Below are net spin moment per atom and volume per atom for 11 crystals of space group P4/mmm. They come from calculations with PBEsol, carried out in VASP.

| crystal | net moment per atom (μB) | volume per atom (Å³) |
|---|---|---|
| TiRuCN | 0.05 | 9.65 |
| Y2TiAlO6 | 0.05 | 10.67 |
| Al2Fe6C | 1.09 | 10.77 |
| Sr2CoCuO6 | 0.30 | 11.04 |
| Mn5Co4Pt | 2.09 | 11.79 |
| Ba2MnCrO6 | 0.50 | 11.89 |
| MnZn2Al2Ni3 | 0.29 | 11.90 |
| BaEuTi2O6 | 0.68 | 12.14 |
| Fe2PtOs | 0.00 | 12.80 |
| FePt6Si | 0.00 | 14.35 |
| ScVCu2 | 0.38 | 14.58 |

ScVCu2 has the largest volume per atom here, at 14.58 Å³, and TiRuCN the smallest, at 9.65 Å³. Knowing the net spin moment per atom of a crystal here says little about its volume per atom. For the 3 entries that contain titanium, the mean volume per atom is 10.82 Å³. The remaining entries give 12.39 Å³.